Below are gap between filled and empty levels and maximum atomic spin moment for 6 carbon-doped crystals. Every value is a calculated result. The calculations used PBE+D3(BJ) and were run in CP2K 2026.2. Before these calculations, the structures had been relaxed with PBE.

```
crystal,crystal structure,defect,gap between filled and empty levels (eV),max. spin moment of an atom (μB)
NaH2N,Fddd,"C-doped, cell of 32 atoms",1.43,0.9
Ge3N4,P31c,"C-doped, cell of 28 atoms",1.16,0.8
Si3N4,P6_3/m,"C-doped, cell of 28 atoms",0.61,0.8
Si5GeN8,I-4,"C-doped, cell of 28 atoms",1.09,0.8
Si2GeN4,P2_1/m,"C-doped, cell of 28 atoms",0.74,0.8
Al3NO3,R-3m,"C-doped, cell of 28 atoms",0.00,0.7
```

As a rule, the gap between filled and empty levels is larger in crystals whose maximum atomic spin moment is larger. The gap between filled and empty levels ranges from 0.00 eV for C-doped Al3NO3 to 1.43 eV for C-doped NaH2N.